The table lists the volume per atom and Fermi velocity of 8 crystals of space group Fm-3m. All values were calculated with r2SCAN in VASP 6.6.1.

```
crystal  volume per atom (Å³)  mean Fermi velocity (×10⁵ m/s)
AlAg3                    16.7                           13.85
GaNi3                    11.1                            3.19
Mo3Si                    14.7                            4.85
Li3Zn                    16.4                            8.09
Nb3Mo                    17.3                            5.92
InW3                     16.9                            4.30
Ca3Ga                    30.3                            3.93
V3W                      13.9                            4.44
```

There is no clear connection between the volume per atom and the Fermi velocity in these data. A similar volume per atom does not mean a similar Fermi velocity. AlAg3 and InW3 show this. Their volume per atom values are 16.7 Å³ and 16.9 Å³. Their Fermi velocity values are 13.85 ×10⁵ m/s and 4.30 ×10⁵ m/s.